Calculated minimum direct gaps of crystals that contain arsenic

We calculated the minimum direct gaps for 8 crystals that contain arsenic using PBEsol+D3 in SIESTA 5.4.2, and the results are gathered in the table. The geometries used here come from an earlier relaxation with PBE, not with the method that produced the tabulated values. The mean atomic mass column is derived from the formula and is not a computed property.

<table>
<tr><th>crystal</th><th>structure</th><th>minimum direct gap (eV)</th><th>mean atomic mass (u)</th></tr>
<tr><td>AlGa2SbAs2</td><td>Cm</td><td>0.35</td><td>73.01</td></tr>
<tr><td>AlIn2As2P</td><td>P3m1</td><td>0.39</td><td>72.91</td></tr>
<tr><td>Ga4As3P</td><td>R3m</td><td>0.47</td><td>66.83</td></tr>
<tr><td>AlInAsP</td><td>R3m</td><td>0.71</td><td>61.92</td></tr>
<tr><td>K4Na4SiGe3As8</td><td>C2</td><td>0.75</td><td>54.69</td></tr>
<tr><td>AlAs</td><td>zinc blende</td><td>1.83</td><td>50.95</td></tr>
<tr><td>AlGa2AsP2</td><td>P3m1</td><td>1.14</td><td>50.55</td></tr>
<tr><td>Al3Ga2As2P3</td><td>R3m</td><td>1.26</td><td>46.32</td></tr>
</table>

The largest minimum direct gap in the table belongs to AlAs, at 1.83 eV. At the other end, AlGa2SbAs2 has the smallest minimum direct gap, at 0.35 eV. There is a general tendency for a larger minimum direct gap to go with a lower mean atomic mass. Do not expect it to hold for every pair. The trend does not hold for AlAs compared with AlGa2AsP2. Although AlAs has the larger minimum direct gap, 1.83 eV against 1.14 eV, its mean atomic mass of 50.95 u is higher than the 50.55 u of AlGa2AsP2.

Keep in mind that such calculations say nothing about whether each of these crystals can actually be made. Some are known only from calculations.